A comparison of transverse speed of sound and volume per atom across crystals that contain germanium

For 18 crystals that contain germanium, the transverse speed of sound and volume per atom were calculated with LDA using GPAW, and the results are gathered in the following table. The mean atomic mass requires no calculation, since it is fixed by the chemical formula alone.

```
crystal       structure  mean atomic mass (u)  transverse speed of sound (km/s)  volume per atom (Å³)
Si3Ge              R-3m                  39.2                              4.34                  20.3
GeSnO4             Cmmm                  42.6                              4.09                  10.5
RuGe          CsCl type                  86.8                              2.78                  13.2
Ge7C              P-43m                  65.1                              3.08                  19.3
TiTaGe2            Amm2                  93.5                              2.21                  15.7
SiGe2Pb           P-4m2                  95.1                              2.28                  25.2
TiNiGe     half-Heusler                  59.7                              3.70                  14.2
TiPdGe     half-Heusler                  75.6                              2.77                  16.5
SiGe          NiAs type                  50.4                              2.52                  17.4
Mo6SiGe            Pm-3                  84.6                              3.72                  14.2
Mg2Ge      antifluorite                  40.4                              3.75                  20.7
BaScGeH           P-6m2                  64.0                              2.47                  21.2
GeS                 R3m                  52.3                              3.10                  18.7
Ge5C3             P-43m                  49.9                              4.10                  14.1
GeSiC2            P-4m2                  31.2                              6.03                  10.9
Mg2SiGeO6            R3                  24.5                              5.14                   9.1
Cu2Ge      antifluorite                  66.6                              1.65                  14.1
Si2Ge3Sn          I-4m2                  65.5                              3.19                  23.0
```

Of all the crystals listed, GeSiC2 shows the highest transverse speed of sound (6.03 km/s), while the lowest transverse speed of sound belongs to Cu2Ge (1.65 km/s). On the whole, crystals with a higher mean atomic mass tend to have a lower transverse speed of sound, although the tendency is not without exceptions. Mo6SiGe runs against this tendency: its mean atomic mass of 84.6 u is higher than that of SiGe (50.4 u), yet its transverse speed of sound, 3.72 km/s, is higher than the 2.52 km/s found for SiGe. Taken as a group, the 3 crystals that contain carbon show a mean transverse speed of sound of 4.40 km/s, compared with 3.18 km/s for the others.